## Crystals that contain germanium: bulk modulus, elastic constant C44, Debye temperature and minimum optical phonon frequency

The table below lists the bulk modulus, elastic constant C44, Debye temperature and minimum optical phonon frequency of 12 crystals that contain germanium. All values were calculated with SevenNet-l3i5 in SevenNet 0.13.0.

```
crystal                    bulk modulus (GPa)  C44 (GPa)  elastic Debye temperature (K)  min. optical phonon at Γ (cm⁻¹)
Nb2GeC (P3m1)                           114.7       12.6                          254.3                             44.5
GeSnPbC (P3m1)                           50.4        6.9                          162.8                             35.4
CaCdGeP2 (P6_3mc)                        40.6        9.6                          216.6                             21.1
Mn2HgIr4Ge (R-3m)                       145.4       34.2                          193.4                             49.0
TiGeO3 (cubic perovskite)               200.2       67.1                          613.8                           -282.7
VCd2Ge (P4/mmm)                          67.0       10.9                          144.7                             53.5
GeSnTeSe (R3m)                           33.5       15.3                          173.0                             53.9
CuGeP2 (I-42d)                           91.5       34.7                          302.0                             81.7
Mg2GeSnSe6 (R3)                          53.2       11.1                          200.8                             55.3
Ba2GePbO6 (P4/mmm)                      109.1       70.7                          425.2                           -230.0
SiGe5N8 (R-3m)                          230.6      137.0                          770.7                            126.8
ZrPtGe (half-Heusler)                   146.8       47.6                          232.6                            169.6
```

Crystals with a higher elastic constant C44 tend to have a higher bulk modulus as well, though the trend has exceptions. The trend does not hold for GeSnTeSe compared with VCd2Ge. Although GeSnTeSe has the higher elastic constant C44, 15.3 GPa against 10.9 GPa, its bulk modulus of 33.5 GPa is lower than the 67.0 GPa of VCd2Ge. The bulk modulus spans a range from 33.5 GPa for GeSnTeSe up to 230.6 GPa for SiGe5N8, which mark the lowest and highest values in the set. A word on the phonon frequencies listed here: any negative number marks an imaginary frequency, which tells us the structure is unstable in this form.